Lattice parameter b, density, volume per atom and formation energy of crystals of space group Immm

For 7 crystals of space group Immm, lattice parameter b, density, volume per atom and formation energy were calculated with SOGGA using VASP. The results are given below.

```
crystal  b (Å)  density (g/cm³)  volume per atom (Å³)  formation energy (eV/atom)
Hf3BN2    4.56             13.3                 11.98                      -1.581
Hf3GaN2   5.00             12.6                 13.86                      -1.156
Hf3AlN2   5.18             11.4                 14.39                      -0.970
WSi3O8    5.97              6.3                  8.73                      -2.382
HfSi3O8   6.03              6.0                  9.00                      -2.838
W3SiO8    6.29              9.7                 10.10                      -2.054
Hf3SiO8   6.55              8.6                 11.12                      -3.269
```

Crystals with a larger lattice parameter b mostly have a lower formation energy. Hf3AlN2 and Hf3BN2 deviate from this tendency. Hf3AlN2 has the larger lattice parameter b of the two (5.18 Å against 4.56 Å), yet its formation energy is higher than that of Hf3BN2 (-0.970 eV/atom against -1.581 eV/atom). Along Hf3BN2 4.56 Å, Hf3AlN2 5.18 Å, Hf3GaN2 5.00 Å, where only one element changes within one group, the lattice parameter b rises at some steps and falls at others.